The ionisation energy, minimum direct gap and electron affinity of 16 films that contain cadmium are collected here. Each value is the result of a calculation with PBE0@PBE in GPAW. Relaxation of the structures was done earlier, using PBEsol.

```
crystal	crystal structure	film	ionisation energy (eV)	minimum direct gap (eV)	electron affinity (eV)
CdPbS2(10-10)	R-3m	6.9 Å	6.3	2.72	3.722
Cd2SeS(11-20)	P3m1	6.3 Å	6.9	3.47	3.455
MgCdTe2(110)	I-42d	11.4 Å	6.4	3.33	3.054
CdTe(110)	zinc blende	6.9 Å	6.1	2.94	3.115
CdS(110)	zinc blende	6.2 Å	6.9	3.43	3.468
ZnCdSeS(11-20)	R3m	4.1 Å	7.0	3.94	3.021
MgCdSe2(110)	I-42d	12.7 Å	7.0	3.47	3.544
CdZnS2(11-20)	P3m1	3.9 Å	7.4	4.49	2.917
ZnCd2S3(100)	C2	18.0 Å	7.1	3.32	3.777
Cd4HgTe5(100)	I-4	20.5 Å	5.9	1.97	3.956
Be2CdHgS4(11-20)	P3m1	7.5 Å	6.8	3.51	3.325
CdSe(11-20)	wurtzite	6.4 Å	6.8	3.29	3.499
Mg2ZnCdO4(110)	P4mm	11.0 Å	6.2	4.05	2.974
La2CdSnO6(001)	P2_1/c	9.0 Å	7.0	4.01	2.959
Cd2PI(11-20)	P3m1	8.7 Å	6.1	2.79	3.294
Cd4TeSe3(10-10)	–	15 Å, Te at the surface	5.9	1.96	3.951
```

The electron affinity mostly runs against the minimum direct gap. A larger minimum direct gap usually comes with a smaller electron affinity. Not every crystal fits. MgCdSe2(110) has the larger minimum direct gap (3.47 eV, against 2.94 eV for CdTe(110)) but the larger electron affinity (3.544 eV, against 3.115 eV). The minimum direct gap is largest for CdZnS2(11-20), at 4.49 eV, and smallest for Cd4TeSe3(10-10), at 1.96 eV. Crystals that contain tellurium, 4 in all, average 2.55 eV in minimum direct gap, against 3.54 eV for the rest. MgCdTe2(110) and ZnCd2S3(100) have nearly the same minimum direct gap, 3.33 eV and 3.32 eV, but clearly different electron affinities: 3.054 eV and 3.777 eV.